## Values of minimum direct gaps for crystals that contain barium

For 9 crystals that contain barium, the table gives the minimum direct gaps as calculated with PBEsol in GPAW. The column of mean atomic mass is derived from the formula rather than calculated.

```json
[
  {"crystal": "BaCu2Se2 (I4/mmm)", "minimum direct gap (eV)": 0.2, "mean atomic mass (u)": 84.5},
  {"crystal": "Ba4BiPS (I4mm)", "minimum direct gap (eV)": 0.5, "mean atomic mass (u)": 117.3},
  {"crystal": "Ba4As2O (I4/mmm)", "minimum direct gap (eV)": 0.6, "mean atomic mass (u)": 102.2},
  {"crystal": "Ba2YBiO6 (Fm-3m)", "minimum direct gap (eV)": 2.4, "mean atomic mass (u)": 66.9},
  {"crystal": "BaSc2ZrO6 (R32)", "minimum direct gap (eV)": 3.0, "mean atomic mass (u)": 41.4},
  {"crystal": "Ba6SiGeO10 (I-42m)", "minimum direct gap (eV)": 3.1, "mean atomic mass (u)": 60.3},
  {"crystal": "BaZrO3 (P6_3/mmc)", "minimum direct gap (eV)": 3.1, "mean atomic mass (u)": 55.3},
  {"crystal": "Ba2Na2H3F3 (P-4m2)", "minimum direct gap (eV)": 3.4, "mean atomic mass (u)": 38.1},
  {"crystal": "Ba2SrZr3O9 (Cmm2)", "minimum direct gap (eV)": 3.4, "mean atomic mass (u)": 52.0}
]
```

Averaged over the 3 crystals that contain zirconium, the minimum direct gap is 3.2 eV, against 1.7 eV for the rest. On the whole, the mean atomic mass falls as the minimum direct gap rises, though not in every case. An exception is Ba6SiGeO10: its minimum direct gap is larger than that of BaSc2ZrO6 (3.1 eV against 3.0 eV), yet its mean atomic mass is higher (60.3 u against 41.4 u).